# Computed maximum zone-centre phonon frequency without LO shift, elastic constant C44, mean nearest-neighbour distance and Poisson's ratio of crystals that contain lead

For 9 crystals that contain lead, the maximum zone-centre phonon frequency without LO shift, elastic constant C44, mean nearest-neighbour distance and Poisson's ratio were computed with MACE-MPA-0 in MACE 0.3.16. The table shows them.

```
crystal              max. phonon at Γ, no LO shift (cm⁻¹)  C44 (GPa)  mean nearest-neighbour distance (Å)  Poisson's ratio
Ba2TiPbO6 (P4mm)                                    685.2         61                                2.171           0.2622
Ba2RuPbO6 (P4/mmm)                                  619.1         55                                2.228           0.2604
SrNb2PbO6 (P4/mmm)                                  534.8         38                                2.210           0.3508
Ti6GaPb (Pm-3)                                      302.6         37                                2.616           0.3288
Sc2CoPb (P4/mmm)                                    223.4         24                                2.827           0.3170
PbS (rock salt)                                      23.9         16                                3.010           0.2839
Ge3PbTeSe3 (P4/mmm)                                 148.7         15                                2.949           0.2729
SnPb6Se7 (I4/mmm)                                   156.0         13                                3.082           0.2896
InPb2N (P6_3/mmc)                                   172.3          6                                2.776           0.3621
```

The elastic constant C44 is highest for Ba2TiPbO6 (61 GPa) and lowest for InPb2N (6 GPa). There is a tendency for the maximum zone-centre phonon frequency without LO shift to be higher in crystals whose elastic constant C44 is higher. An exception is PbS: its elastic constant C44 is higher than that of InPb2N (16 GPa against 6 GPa), yet its maximum zone-centre phonon frequency without LO shift is lower (23.9 cm⁻¹ against 172.3 cm⁻¹). The mean elastic constant C44 is 51 GPa for the 3 crystals that contain oxygen and 18 GPa for the remainder.